# Calculated band gap and surface energy for films with (001) faces that contain iodine

We consider 8 films with (001) faces that contain iodine. Their band gap and surface energy were calculated with GPAW at the PBE level and are listed below.

| crystal | crystal structure | film | band gap (eV) | surface energy (J/m²) |
|---|---|---|---|---|
| BaI2(001) | Pnma | 10.8 Å | 4.08 | 0.1 |
| KI(001) | rock salt | 18.0 Å | 3.81 | 0.1 |
| NaI(001) | rock salt | 12.8 Å | 3.70 | 0.1 |
| SrI2(001) | Pnma | 4.3 Å | 3.52 | 0.2 |
| TlI(001) | rock salt | 3.6 Å | 2.68 | 0.1 |
| CsI3(001) | Pnma | 10.5 Å | 1.92 | 0.1 |
| SrLaI4(001) | C2/c | 12.4 Å | 0.22 | 0.3 |
| Hg2As3I(001) | C2/c | 12.5 Å | 0.00 | 0.4 |

On the whole, the crystals with the larger band gap are those with the lower surface energy. Not every pair follows this pattern. For SrI2(001) the band gap is 3.52 eV and for CsI3(001) it is 1.92 eV, so SrI2(001) has the larger band gap, yet the surface energy of SrI2(001), 0.2 J/m², is higher than the 0.1 J/m² of CsI3(001). BaI2(001) shows the largest band gap in the table (4.08 eV), while the smallest belongs to Hg2As3I(001) (0.00 eV).